Calculated maximum atomic spin moment, formation energy and density of crystals that contain titanium

Using VASP 6.6.1, the maximum atomic spin moment, formation energy and density of 13 crystals that contain titanium were calculated with PBE. The results are tabulated below.

| crystal | structure | max. spin moment of an atom (μB) | formation energy (eV/atom) | density (g/cm³) |
|---|---|---|---|---|
| TiCu | Pmma | 0.3 | −0.07 | 6.4 |
| TiFeCoNi | P4mm | 2.1 | −0.18 | 7.5 |
| SrTi2Si2 | P-3m1 | 0.7 | −0.20 | 3.3 |
| TiBrCl | P4/nmm | 1.6 | −1.03 | 4.0 |
| TiVO4 | P-42_1m | 1.0 | −2.68 | 4.4 |
| LuTiAl2O6 | P4/mmm | 1.0 | −2.70 | 6.4 |
| TiNbO4 | Pca2_1 | 0.4 | −2.80 | 4.8 |
| Ti2TaNbO8 | Immm | 0.4 | −2.84 | 6.0 |
| TiTaO4 | Pmn2_1 | 0.4 | −2.86 | 7.1 |
| Ti3VO8 | P-4m2 | 1.0 | −2.87 | 3.9 |
| HfTiNb2O8 | C222 | 0.6 | −2.90 | 5.7 |
| Ba2TiVO6 | P4/mmm | 0.9 | −2.90 | 6.1 |
| HfTiTa2O8 | Cmmm | 0.7 | −2.95 | 8.3 |

Of the listed crystals, TiFeCoNi has the largest maximum atomic spin moment, at 2.1 μB, and TiCu the smallest, at 0.3 μB. In these data, the formation energy gives no clear indication of the maximum atomic spin moment. Averaged over the 3 crystals that contain niobium, the maximum atomic spin moment is 0.5 μB. The remaining crystals average 1.0 μB.